Crystals that contain tungsten, calculated elastic constant C11, density and transverse speed of sound

Given below: elastic constant C11, density and transverse speed of sound of 11 crystals that contain tungsten. All values were calculated with PET-OMat-S, using UPET.

```
crystal	C11 (GPa)	density (g/cm³)	transverse speed of sound (km/s)
TaAl10W (P312)	211.20	5.55	4.027
WSBr (F-43m)	75.07	7.61	1.915
TaNbWSi6 (I4mm)	278.46	8.02	4.045
Zr3WN4 (Pm-3m)	513.01	9.18	3.433
HfW2Si3Ge3 (I4mm)	253.18	10.22	3.296
AlCu2W (P4/mmm)	286.48	10.48	2.807
TiCoRuW (P4mm)	327.02	11.60	2.655
HfCrWN3 (P3m1)	390.11	12.36	2.776
RuW3N4 (P3m1)	324.03	12.50	2.345
W5MoN6 (P-6m2)	609.34	14.72	3.022
CoW7 (Im-3m)	399.55	17.89	2.611
```

Crystals with a higher elastic constant C11 mostly have a higher density as well. This does not hold for Zr3WN4 and RuW3N4. The elastic constant C11 of Zr3WN4, 513.01 GPa, exceeds the 324.03 GPa of RuW3N4, but the density of Zr3WN4 is lower: 9.18 g/cm³ against 12.50 g/cm³. The density is highest for CoW7 (17.89 g/cm³) and lowest for TaAl10W (5.55 g/cm³).